Calculated density, Debye temperature and longitudinal speed of sound of crystals of space group C2/m

For 8 crystals of space group C2/m, the density, Debye temperature and longitudinal speed of sound were calculated with PET-OMat-S, using UPET, and are given below.

| crystal | density (g/cm³) | elastic Debye temperature (K) | longitudinal speed of sound (km/s) |
|---|---|---|---|
| In2WMoAs2 | 9.994 | 282 | 4.059 |
| TaPb2BiO6 | 9.685 | 271 | 4.190 |
| Fe2Ni3 | 8.585 | 437 | 5.463 |
| Pb5SeS4 | 7.467 | 203 | 3.336 |
| Zr2HfSn3N8 | 7.186 | 494 | 6.378 |
| Co2NiS4 | 5.128 | 417 | 5.769 |
| YSc4N5 | 4.615 | 784 | 8.921 |
| NaNiO2 | 4.614 | 586 | 6.416 |

The density ranged from 4.614 g/cm³ for NaNiO2 to 9.994 g/cm³ for In2WMoAs2. In most cases, a higher longitudinal speed of sound went with a lower density. TaPb2BiO6 and Pb5SeS4 went against this. With a longitudinal speed of sound of 4.190 km/s, TaPb2BiO6 exceeded Pb5SeS4, at 3.336 km/s, yet the density of TaPb2BiO6 was 9.685 g/cm³ and thus higher than the 7.467 g/cm³ of Pb5SeS4. Similar longitudinal speeds of sound did not mean similar densities. Zr2HfSn3N8 and NaNiO2 had longitudinal speeds of sound of 6.378 km/s and 6.416 km/s but densities of 7.186 g/cm³ and 4.614 g/cm³.